**Minimum direct gap, mean nearest-neighbour distance and density of crystals of three elements**

To get a feel for how such data can be read, we start from a table of 17 crystals of three elements. Their minimum direct gap, mean nearest-neighbour distance and density were calculated with AM05 in VASP 6.6.1. The mean atomic mass in the table is not a result of the calculations. It follows directly from the chemical formula.

<table>
<tr><th>crystal</th><th>minimum direct gap (eV)</th><th>mean nearest-neighbour distance (Å)</th><th>density (g/cm³)</th><th>mean atomic mass (u)</th></tr>
<tr><td>ScAlN2 (P3m1)</td><td>3.242</td><td>1.94</td><td>3.4</td><td>25</td></tr>
<tr><td>MgZnO2 (P3m1)</td><td>1.804</td><td>1.98</td><td>4.2</td><td>30</td></tr>
<tr><td>Ga3P2N (Imm2)</td><td>0.361</td><td>2.10</td><td>4.7</td><td>48</td></tr>
<tr><td>CdSnO3 (Pnma)</td><td>0.880</td><td>2.11</td><td>7.6</td><td>56</td></tr>
<tr><td>InPS4 (I-4)</td><td>2.532</td><td>2.12</td><td>3.0</td><td>46</td></tr>
<tr><td>ScPS4 (I-4)</td><td>1.570</td><td>2.12</td><td>2.4</td><td>34</td></tr>
<tr><td>Ba2GeO4 (I4/mmm)</td><td>2.977</td><td>2.15</td><td>6.6</td><td>59</td></tr>
<tr><td>LaTaO4 (P-4m2)</td><td>2.566</td><td>2.15</td><td>8.6</td><td>64</td></tr>
<tr><td>Li2ClF (P4/mmm)</td><td>6.583</td><td>2.32</td><td>2.2</td><td>17</td></tr>
<tr><td>Ga2CdS4 (I-4)</td><td>2.252</td><td>2.32</td><td>4.0</td><td>54</td></tr>
<tr><td>La3YO6 (P3m1)</td><td>3.973</td><td>2.36</td><td>6.5</td><td>60</td></tr>
<tr><td>CdZnS2 (R3m)</td><td>1.369</td><td>2.38</td><td>4.5</td><td>60</td></tr>
<tr><td>AlAgS2 (P3m1)</td><td>1.932</td><td>2.40</td><td>4.6</td><td>50</td></tr>
<tr><td>AlGa2As3 (Imm2)</td><td>0.916</td><td>2.46</td><td>4.7</td><td>65</td></tr>
<tr><td>In2CdS4 (spinel)</td><td>1.324</td><td>2.56</td><td>4.9</td><td>67</td></tr>
<tr><td>ZrHf3Se8 (P-42m)</td><td>0.373</td><td>2.64</td><td>7.6</td><td>105</td></tr>
<tr><td>SnPb3Te4 (C2/m)</td><td>0.457</td><td>3.19</td><td>7.8</td><td>156</td></tr>
</table>

Reading down the column, we find that the mean nearest-neighbour distance is largest for SnPb3Te4, at 3.19 Å, and smallest for ScAlN2, at 1.94 Å. The mean nearest-neighbour distance and the mean atomic mass generally go up together here: where the mean nearest-neighbour distance is larger, the mean atomic mass is usually higher too.

An exception can be found in Li2ClF and CdSnO3. With 2.32 Å, Li2ClF has a larger mean nearest-neighbour distance than CdSnO3 with 2.11 Å, yet its mean atomic mass (17 u) is lower than the mean atomic mass of CdSnO3 (56 u). We see the same kind of exception when we compare AlAgS2 with LaTaO4. The mean nearest-neighbour distance of AlAgS2 is larger, 2.40 Å rather than 2.15 Å, but its mean atomic mass is lower, with 50 u for AlAgS2 and 64 u for LaTaO4.